### Crystals of space group Imm2: minimum direct gaps

Here we collect the minimum direct gaps of 12 crystals of space group Imm2. The values come from calculations with PBEsol, run in CP2K 2026.2. The formula alone gives the mean atomic mass. No calculation is needed for it.

```
crystal    mean atomic mass (u)  minimum direct gap (eV)
SiC2                         17                     1.60
TiSiO4                       23                     3.92
K4ZrCO6                      30                     3.50
ScAlGaN3                     31                     2.00
K4HfCO6                      37                     3.55
SrCaZr2O6                    41                     3.68
YScInN3                      48                     1.44
Al2GaAs2P                    51                     1.57
Zn2CdS3                      57                     1.46
RbLiGe2                      59                     0.74
PtSnSe2S2                    89                     0.44
Cd3Te2Se                    112                     0.40
```

TiSiO4 has the largest minimum direct gap in the table, 3.92 eV. Cd3Te2Se has the smallest, 0.40 eV. The mean atomic mass tends to fall as the minimum direct gap rises. When the minimum direct gap is larger, the mean atomic mass is mostly lower. SrCaZr2O6 and SiC2 go against this trend. SrCaZr2O6 has the larger minimum direct gap of the two, 3.68 eV against 1.60 eV. Yet its mean atomic mass is higher: 41 u against 17 u. Among these crystals, 4 contain oxygen. Their mean minimum direct gap is 3.66 eV. For the rest it is 1.21 eV.